### Computed minimum direct gaps for a set of crystals that contain barium

This table gives calculated minimum direct gaps for 9 crystals that contain barium. The method is HSE06@PBE, and the program is GPAW 26.7.0. Before these calculations, all structures were relaxed with a different method, PBEsol. The column of mean atomic masses is derived from the formulas rather than computed.

```
crystal                    mean atomic mass (u)  minimum direct gap (eV)
BaMgZrHfO6 (Pmmm)                         52.73                    3.611
BaCaZr2O6 (Cmmm)                          45.59                    5.203
BaLiF3 (cubic perovskite)                 40.25                    8.896
BaCaSb4O12 (P-31m)                        47.58                    4.830
Ba2SrSn3O9 (P4/mmm)                       57.49                    3.347
BaSr2Sb2 (Cmc2_1)                        111.22                    1.141
Ba2MgI2Cl4 (I4/mmm)                       77.17                    4.658
BaGaSnH (P3m1)                            81.69                    0.864
BaSrHf2O6 (Fm-3m)                         67.79                    5.459
```

BaLiF3 has the largest minimum direct gap in the table, 8.896 eV, and BaGaSnH has the smallest, at 0.864 eV. Crystals with a higher mean atomic mass mostly have a smaller minimum direct gap. Ba2MgI2Cl4 and Ba2SrSn3O9 go against the tendency. With 77.17 u against 57.49 u, the mean atomic mass of Ba2MgI2Cl4 is higher, while its minimum direct gap, 4.658 eV, is larger than that of Ba2SrSn3O9, 3.347 eV.